### Poisson's ratio and Debye temperature across crystals that contain carbon

The table lists Poisson's ratio and Debye temperature for 19 crystals that contain carbon, calculated with PBE in VASP.

| crystal | structure | Poisson's ratio | elastic Debye temperature (K) |
|---|---|---|---|
| WC | wurtzite | 0.39 | 323.49 |
| Ni3PbC | Pm-3m | 0.39 | 280.16 |
| ZrC | zinc blende | 0.38 | 351.63 |
| SrMgC2O6 | Pmc2_1 | 0.33 | 398.42 |
| TaNbC | P3m1 | 0.28 | 457.38 |
| LiGaC | P6_3/mmc | 0.26 | 466.48 |
| HfSiCN | P4/mmm | 0.26 | 531.95 |
| TaMoC2 | P4/mmm | 0.26 | 603.41 |
| Nb2MoCN2 | P-6m2 | 0.24 | 722.30 |
| La3InC | Pm-3m | 0.23 | 259.99 |
| Ge3C | P-4m2 | 0.22 | 423.67 |
| Si7C | I-42m | 0.22 | 701.16 |
| TiNbAlC | P-6m2 | 0.21 | 635.89 |
| Hf2TiC3 | P-3m1 | 0.20 | 598.33 |
| Hf5NbC6 | C2/m | 0.19 | 573.77 |
| Sc3InC | Pm-3m | 0.17 | 519.88 |
| SiGeC6 | P-4m2 | 0.15 | 1211.82 |
| GeC7 | P-43m | 0.13 | 1403.67 |
| CO2 | P4_12_12 | 0.11 | 1072.83 |

Crystals with a higher Poisson's ratio mostly have a lower Debye temperature. The trend does not hold for Nb2MoCN2 and Sc3InC. With 0.24 against 0.17, the Poisson's ratio of Nb2MoCN2 is higher, while its Debye temperature, 722.30 K against 519.88 K, is higher.